**Computed distance to the site's neighbours and change in volume per atom in point defects in crystals that contain boron**

This table summarizes calculated values of distance to the site's neighbours and change in volume per atom for 9 point defects in crystals that contain boron. Each value comes from PET-OMat-S, as implemented in UPET 0.3.1.

```
crystal     crystal structure                      defect  mean distance to neighbours (Å)  change in volume (%)
FeB4                     Pnnm                     12.5% P                           1.8952                15.715
FeB                      Cmcm                      25% Cr                           2.1590                 2.054
RuReB4                  P-6m2  Cu-doped, cell of 24 atoms                           2.2272                −0.070
Ru2B3                P6_3/mmc                    16.7% Ga                           2.2600                10.192
TiB                      Pnma   W-doped, cell of 32 atoms                           2.3749                −0.530
Ta3B4                    Immm  Zr-doped, cell of 35 atoms                           2.4908                 0.802
In4BSb3As2                R3m  Sn-doped, cell of 30 atoms                           2.8334                 0.428
YRu3B2                 P6/mmm                      25% Lu                           3.1309                −0.398
SrB4S7                 Pmn2_1  La-doped, cell of 48 atoms                           3.2580                −1.213
```

The largest change in volume per atom in the table belongs to FeB4 with 12.5% P (15.715 %), and the smallest to La-doped SrB4S7 (−1.213 %). On the whole, the change in volume per atom is smaller where the distance to the site's neighbours is larger, although the trend is not strict.

An example of an exception is provided by Zr-doped Ta3B4 and Cu-doped RuReB4. The distance to the site's neighbours is larger for Zr-doped Ta3B4 (2.4908 Å) than for Cu-doped RuReB4 (2.2272 Å), but the change in volume per atom is larger for Zr-doped Ta3B4, at 0.802 % against −0.070 %. Sn-doped In4BSb3As2 and W-doped TiB form one more exception. The distance to the site's neighbours is larger for Sn-doped In4BSb3As2 (2.8334 Å) than for W-doped TiB (2.3749 Å), whereas the change in volume per atom of Sn-doped In4BSb3As2 is larger, with 0.428 % against −0.530 % for W-doped TiB. The crystals Cu-doped RuReB4 and Ru2B3 with 16.7% Ga have nearly the same distance to the site's neighbours, 2.2272 Å and 2.2600 Å, yet their changes in volume per atom differ clearly, at −0.070 % and 10.192 %.